We calculated the maximum shift of a host atom and defect formation energy of 11 nitrogen interstitials with PET-OMat-S. The calculations used UPET 0.3.1. The table gives the results.

```
crystal	crystal structure	defect	max. shift of a host atom (Å)	defect formation energy (eV)
Si3N4	Fd-3m	N interstitial, cell of 29 atoms	0.62	7.941
YScGaN3	P3m1	N interstitial, −3% biaxial strain in the (0001) plane, cell of 25 atoms	0.60	3.531
HfB2	P6/mmm	N interstitial, cell of 55 atoms	0.45	3.235
PtSi	Pnma	N interstitial, cell of 33 atoms	0.61	2.297
Sb	R-3m	N interstitial, cell of 33 atoms	0.52	2.209
YScN2	P4/mmm	N interstitial, cell of 33 atoms	0.62	1.780
Cu	hcp	N interstitial, cell of 37 atoms	0.12	1.616
Rh	fcc	N interstitial, cell of 28 atoms	0.10	1.427
BaPd2	cubic Laves	N interstitial, cell of 25 atoms	0.21	0.636
TaCo6W	P-6m2	N interstitial, cell of 25 atoms	0.20	0.345
Mg	fcc	N interstitial, cell of 28 atoms	0.08	-1.175
```

The highest defect formation energy in the table belongs to the N interstitial in Si3N4 (7.941 eV). The lowest defect formation energy belongs to the N interstitial in Mg (-1.175 eV). Crystals with a higher defect formation energy tend to have a larger maximum shift of a host atom. Compare the N interstitial in HfB2 with the N interstitial in YScN2. The defect formation energy of the N interstitial in HfB2 is higher, at 3.235 eV against 1.780 eV. But its maximum shift of a host atom is smaller, at 0.45 Å against 0.62 Å. For the 3 crystals that contain nitrogen, the defect formation energy averages 4.417 eV. The remaining crystals average 1.324 eV.

The defects are neutral, and their energies are given for exchange of atoms with the pure elements.